### Shear modulus, minimum optical phonon frequency and mean nearest-neighbour distance for crystals of space group Imm2

For each of 11 crystals of space group Imm2, the shear modulus, minimum optical phonon frequency and mean nearest-neighbour distance were calculated using PET-OMat-S as implemented in UPET, and the results are collected in the following table.

| crystal | shear modulus (GPa) | min. optical phonon at Γ (cm⁻¹) | mean nearest-neighbour distance (Å) |
|---|---|---|---|
| Ca2MgHgPd | 15.18 | 57 | 2.94 |
| MgHg2S3 | 17.54 | 29 | 2.51 |
| Al4InSb5 | 25.25 | 41 | 2.71 |
| Ni2PdPt2 | 60.51 | 68 | 2.56 |
| LaNdAl2Si2 | 52.99 | 100 | 2.71 |
| LaPrAl2Si2 | 53.45 | 103 | 2.72 |
| AlIn4AsN4 | 35.09 | 44 | 2.17 |
| Lu3PdPt2Bi3 | 41.53 | 65 | 2.87 |
| GaIn2Sb3 | 19.37 | 36 | 2.76 |
| Zn2HgTe3 | 18.65 | 31 | 2.71 |
| Sc3CoB2C2 | 86.11 | 183 | 1.92 |

Sc3CoB2C2 shows the highest shear modulus of all entries, 86.11 GPa. At the other end of the range lies Ca2MgHgPd, with 15.18 GPa. In most cases, a crystal whose shear modulus is higher also has a minimum optical phonon frequency that is higher. A comparison of GaIn2Sb3 and Ca2MgHgPd runs against this tendency. GaIn2Sb3 has the higher shear modulus of the two (19.37 GPa against 15.18 GPa), while its minimum optical phonon frequency (36 cm⁻¹) is lower than that of Ca2MgHgPd (57 cm⁻¹). A mean shear modulus of 17.12 GPa is found for the 3 crystals that contain mercury, and a mean of 46.79 GPa for all others.

No conclusion about the synthesis of these crystals can be drawn from calculations of this type, and some of the structures exist only on paper.